### Ionisation energy and net spin moment per atom computed for a set of single layers

For 9 single layers, the ionisation energy and net spin moment per atom were calculated with rVV10 in VASP and are given in the table.

| crystal | ionisation energy (eV) | net moment per atom (μB) |
|---|---|---|
| TiGaCl6 | 5.66 | 0.12 |
| Cr2SiGeSe6 | 5.75 | 0.60 |
| CoC2S2N2 | 4.95 | 0.14 |
| Cr2SiGeTe6 | 5.09 | 0.60 |
| FeCl3 | 7.27 | 1.25 |
| CrSiTe3 | 5.10 | 0.60 |
| MnCl3 | 6.76 | 1.00 |
| TiFeI6 | 5.34 | 0.50 |
| MnNiBr2Cl2 | 5.95 | 1.17 |

Of all entries, FeCl3 has the largest net spin moment per atom (1.25 μB) and TiGaCl6 the smallest net spin moment per atom (0.12 μB). Crystals with a larger net spin moment per atom tend to have a higher ionisation energy.

Cr2SiGeTe6 has a larger net spin moment per atom than TiGaCl6, 0.60 μB against 0.12 μB. Its ionisation energy is nevertheless lower, 5.09 eV against 5.66 eV. For the 4 crystals that contain chlorine, the mean net spin moment per atom is 0.89 μB, against 0.49 μB for the rest.